Crystals of 5 elements compared by mean nearest-neighbour distance, shear modulus, bulk modulus and density

The 13 crystals of 5 elements in this table are compared by mean nearest-neighbour distance, shear modulus, bulk modulus and density. The calculations used MACE-MPA-0+D3(BJ) and were run in MACE.

```
crystal	structure	mean nearest-neighbour distance (Å)	shear modulus (GPa)	bulk modulus (GPa)	density (g/cm³)
MgAl2Ga2CdO8	Imm2	1.96	68	171.99	5.12
Mg2Zn4Ga3InO12	Pm	1.97	40	145.18	5.29
Zn2AlGaIn2O8	C2/m	2.00	70	164.21	6.01
Zn2Ag4Si2S5O3	P1	2.02	16	55.77	4.91
BaSrZrTiO6	Pmm2	2.12	78	136.01	5.53
Sc8Al2GaInN12	P-1	2.17	140	218.47	4.96
Be2SiGeAsP3	P1	2.18	51	96.46	3.47
Cd2Bi2BrClO4	Pm	2.28	20	50.33	6.96
Zn2CdHgSeS3	Pm	2.41	19	60.86	5.54
Ga9In3TeSe2S9	P31m	2.44	21	33.38	4.37
W3MoTeSe3S4	Pm	2.47	37	60.48	8.03
Al4Ga2In2Te3Se5	Pm	2.52	15	26.75	4.66
Ga3In9Te2Se9S	P31m	2.62	14	26.66	5.30
```

In this set of crystals, density and bulk modulus appear to be unrelated. With densities of 4.91 g/cm³ and 4.96 g/cm³, Zn2Ag4Si2S5O3 and Sc8Al2GaInN12 are almost equal in density. Their bulk moduli, 55.77 GPa and 218.47 GPa, are not. The density ranges from 3.47 g/cm³ for Be2SiGeAsP3 to 8.03 g/cm³ for W3MoTeSe3S4.